I ran revTPSS calculations in VASP 6.6.1 for 6 point defects in crystals that contain gallium. The table gives the resulting gap between filled and empty levels and maximum atomic spin moment for each of them. I took crystal structures that had already been relaxed with PBE.

```
crystal    crystal structure                                      defect  gap between filled and empty levels (eV)  max. spin moment of an atom (μB)
ScGaIn2O6                 R3                  Sr-doped, cell of 40 atoms                                      0.00                             0.083
GaIn3O6                   R3                  Cd-doped, cell of 40 atoms                                      0.00                             0.104
AlGaO3                   R-3                  Pb-doped, cell of 40 atoms                                      0.00                             0.249
Al2GaN3               P6_3mc  Al vacancy (site 2 of 2), cell of 47 atoms                                      0.13                             0.468
Al2GaInN4             P222_1  Al vacancy (site 2 of 2), cell of 31 atoms                                      0.04                             0.488
AlGaIn2N4               P3m1                Ga vacancy, cell of 31 atoms                                      0.11                             0.495
```

No crystal in the table has a maximum atomic spin moment above that of the Ga vacancy in AlGaIn2N4 (0.495 μB) or below that of Sr-doped ScGaIn2O6 (0.083 μB). Crystals with a larger gap between filled and empty levels mostly have a larger maximum atomic spin moment as well. Compare the Al vacancy in Al2GaN3 with the Al vacancy in Al2GaInN4: with gap between filled and empty levels values of 0.13 eV and 0.04 eV, the gap between filled and empty levels of the Al vacancy in Al2GaN3 is larger. Its maximum atomic spin moment, however, is smaller, at 0.468 μB against 0.488 μB. Averaged over the 3 crystals that contain oxygen, the maximum atomic spin moment is 0.145 μB, against 0.484 μB for the rest.